For 11 crystals of space group Cmmm that contain fluorine, the maximum atomic spin moment, formation energy and volume per atom were calculated with PBE+U, using VASP. The values are given in the table below.

| crystal | max. spin moment of an atom (μB) | formation energy (eV/atom) | volume per atom (Å³) |
|---|---|---|---|
| NaMn5F12 | 4.7 | −2.94 | 13.6 |
| NaNi5F12 | 1.8 | −2.31 | 11.7 |
| KV2F7 | 1.9 | −3.21 | 13.4 |
| TlNi5F12 | 1.8 | −2.25 | 12.7 |
| RbV2F7 | 1.9 | −3.19 | 13.8 |
| K4FeNi3F12 | 3.8 | −2.70 | 13.8 |
| NaV2F7 | 1.9 | −3.15 | 13.0 |
| NaFe5F12 | 4.1 | −2.64 | 12.9 |
| NaMn2F7 | 3.9 | −2.73 | 14.1 |
| KNi2F7 | 2.2 | −2.09 | 12.4 |
| NaCr2Cu3F12 | 2.9 | −2.43 | 12.8 |

For most entries, a higher formation energy is accompanied by a smaller volume per atom. An exception is found in NaMn2F7 and KV2F7: NaMn2F7 has the higher formation energy of the two (−2.73 eV/atom against −3.21 eV/atom), yet its volume per atom is larger than that of KV2F7 (14.1 Å³ against 13.4 Å³). A further exception is given by K4FeNi3F12 and NaV2F7. The higher formation energy is found for K4FeNi3F12 (−2.70 eV/atom against −3.15 eV/atom), yet its volume per atom (13.8 Å³) is larger than that of NaV2F7 (13.0 Å³). The mean formation energy is −3.18 eV/atom among the 3 crystals that contain vanadium and −2.51 eV/atom among those that do not. The lowest formation energy is obtained for KV2F7, with −3.21 eV/atom, and the highest for KNi2F7, with −2.09 eV/atom.